## Calculated densities of states near the Fermi level of crystals that contain zirconium

The densities of states near the Fermi level of 12 crystals that contain zirconium appear in the table that follows. They come from calculations with PBE, carried out in SIESTA. Before these calculations were made, each structure was relaxed using PBEsol. We should add that the mean atomic mass comes from the formula of each crystal rather than from the calculations.

| crystal | mean atomic mass (u) | DOS within 0.2 eV of the Fermi level (states/eV per atom) |
|---|---|---|
| ZrNiSiGe (Pmn2_1) | 62.7 | 0.29 |
| ZrCoNiSi2 (I-4m2) | 53.0 | 0.64 |
| ZrNb2CN2 (I4/mmm) | 52.8 | 0.40 |
| ZrPtGe2 (Pmn2_1) | 107.9 | 0.37 |
| ZrCrN2 (P-3m1) | 42.8 | 0.34 |
| ZrAgSi2 (P4/nmm) | 63.8 | 0.41 |
| ZrHfC2 (R-3m) | 73.4 | 0.14 |
| ZrNbPb2O6 (P4/mmm) | 69.5 | 0.35 |
| Zr4C3 (R-3m) | 57.3 | 0.43 |
| ZrAl3 (I4/mmm) | 43.0 | 0.27 |
| Zr2Hf3N5 (Immm) | 78.8 | 0.28 |
| ZrNbSn2O6 (R3m) | 51.8 | 0.42 |

Knowing the density of states near the Fermi level of a crystal in this table tells us little about its mean atomic mass. No crystal in the table exceeds the density of states near the Fermi level of ZrCoNiSi2, which is 0.64 states/eV per atom, and none falls below that of ZrHfC2, which is 0.14 states/eV per atom. Of the crystals listed, 3 contain silicon. Their mean density of states near the Fermi level is 0.45 states/eV per atom, against 0.33 states/eV per atom for the others.